For 10 films that contain antimony, the following table gives the band gap, work function and mean nearest-neighbour distance as calculated with r2SCAN in the unnamed plane-wave code.

| crystal | crystal structure | film | band gap (eV) | work function (eV) | mean nearest-neighbour distance (Å) |
|---|---|---|---|---|---|
| Al3Sb2(111) | – | 12 Å, Sb at the surface | 0.0 | 4.09 | 2.8513 |
| InSb(100) | I-4m2 | 11.9 Å | 0.0 | 4.44 | 3.0355 |
| LaPd2Sb2(100) | P4/nmm | 7.0 Å | 0.0 | 4.13 | 2.7573 |
| Pt2Bi3Sb(0001) | R-3 | 11.9 Å | 0.0 | 4.22 | 2.7452 |
| Zr2Sb(100) | I4/mmm | 6.1 Å | 0.0 | 3.56 | 2.9064 |
| Ti5Pb2Sb8(101) | – | 11 Å, Pb at the surface | 0.0 | 3.99 | 2.7892 |
| Ga2InB2Sb5(11-20) | R3m | 6.1 Å | 0.0 | 4.20 | 2.3455 |
| SrCu2Sb2(100) | P4/nmm | 4.5 Å | 0.0 | 3.92 | 2.6698 |
| InNiPdSb(100) | Pmn2_1 | 7.3 Å | 0.0 | 4.53 | 2.5470 |
| CaSb2(010) | P2_1/m | 8.6 Å | 0.0 | 4.00 | 2.9983 |

The mean nearest-neighbour distance ranges from 2.3455 Å for Ga2InB2Sb5(11-20) to 3.0355 Å for InSb(100). Comparing the work function with the mean nearest-neighbour distance, we see no consistent pattern in this table.